For 11 films that contain boron, surface energy and mean nearest-neighbour distance as calculated with PET-MAD-S 1.6 using UPET 0.3.1.

```
crystal,crystal structure,film,surface energy (J/m²),mean nearest-neighbour distance (Å)
BaIr2B2(101),I4/mmm,3.7 Å,1.5,2.246
CaPdBN(100),P4/nmm,13.1 Å,1.3,1.835
AlBSbAs(11-20),P3m1,5.6 Å,0.1,2.171
LaRh2B2C(100),I4/mmm,3.9 Å,1.9,1.867
BN(10-10),wurtzite,4.4 Å,-0.3,1.418
ScNbB2(100),Pmn2_1,4.7 Å,2.9,2.068
ZrB2(11-20),P6/mmm,7.9 Å,3.3,2.010
CuBSe2(110),I-42d,9.3 Å,0.3,2.112
ThRu2B2(001),Fddd,10.0 Å,2.2,2.187
InBAsP(11-20),P3m1,7.4 Å,0.4,2.110
AlCu2BS4(100),I-4,7.6 Å,1.2,2.024
```

Surface energy shows no clear dependence on mean nearest-neighbour distance among these crystals. Similar mean nearest-neighbour distance, different surface energy: AlBSbAs(11-20) has 2.171 Å and 0.1 J/m², ThRu2B2(001) has 2.187 Å and 2.2 J/m².